**Crystals that contain strontium and their calculated net spin moments per atom**

Quantum ESPRESSO calculations at the LDA level were carried out for 16 crystals that contain strontium, and the resulting net spin moments per atom are tabulated below. All crystal structures had first been relaxed with PBE before the values were calculated. No calculation is required for the mean atomic mass, which is determined by the formula.

```
crystal             mean atomic mass (u)  net moment per atom (μB)
Sr2CoIrO6 (I4/m)                      52                      0.58
Sr2FeOsO6 (P4/mmm)                    52                      0.48
Sr2FePtO6 (P4/mmm)                    52                      0.42
Sr2MnPtO6 (P4/mmm)                    52                      0.32
Sr2LaRuO6 (R-3)                       51                      0.30
BaSrRu2O6 (Imm2)                      52                      0.30
Sr2YRuO6 (R-3)                        46                      0.29
SrRuO3 (I4/mcm)                       47                      0.28
SrRu2PbO6 (I-42m)                     59                      0.24
Sr2PdIrO6 (I4/m)                      57                      0.20
Sr3NbRu2O9 (Cmmm)                     47                      0.11
Sr2NbRuO6 (I4/m)                      47                      0.08
Sr2NbRuO6 (P4/mmm)                    47                      0.06
BaSrMgReO6 (F-43m)                    53                      0.00
Sr2VPtO6 (P4/mmm)                     52                      0.00
Sr2NiIrO6 (I4/m)                      52                      0.00
```

The net spin moment per atom and the mean atomic mass do not appear to be related in any clear way here. Averaged over the 3 crystals that contain niobium, the net spin moment per atom is 0.08 μB. For the other crystals the average is 0.26 μB.

Calculations of this kind do not show whether all of these crystals can be made. Some of them exist only on paper.